This table collects calculated band gap, bulk modulus and formation energy for 6 crystals of four elements, obtained with rVV10 in Quantum ESPRESSO. The mean atomic mass in the table is not a calculated result but follows directly from the formula.

| crystal | band gap (eV) | bulk modulus (GPa) | mean atomic mass (u) | formation energy (eV/atom) |
|---|---|---|---|---|
| Al4TeSeS2 (P3m1) | 0.702 | 32.3 | 47 | -0.7317 |
| WMoTe2Se2 (P-6m2) | 0.628 | 47.7 | 115 | -0.2641 |
| BaAlSiH (P3m1) | 0.773 | 49.9 | 48 | -0.4899 |
| CdPbPF (P4/nmm) | 0.630 | 55.7 | 92 | -0.8831 |
| In4TeSeS2 (P3m1) | 0.000 | 29.7 | 91 | -0.4780 |
| CaCdPF (P4/nmm) | 1.079 | 59.5 | 51 | -1.8135 |

- The formation energy ranges from -1.8135 eV/atom for CaCdPF to -0.2641 eV/atom for WMoTe2Se2.
- The formation energy and the band gap tend to move in opposite directions: a higher formation energy usually goes with a smaller band gap.
- BaAlSiH goes against this tendency: its formation energy is higher than that of CdPbPF (-0.4899 eV/atom against -0.8831 eV/atom), yet its band gap is larger (0.773 eV against 0.630 eV).
- For the 3 crystals that contain selenium, the mean formation energy comes to -0.4913 eV/atom. The remaining crystals have a mean of -1.0622 eV/atom.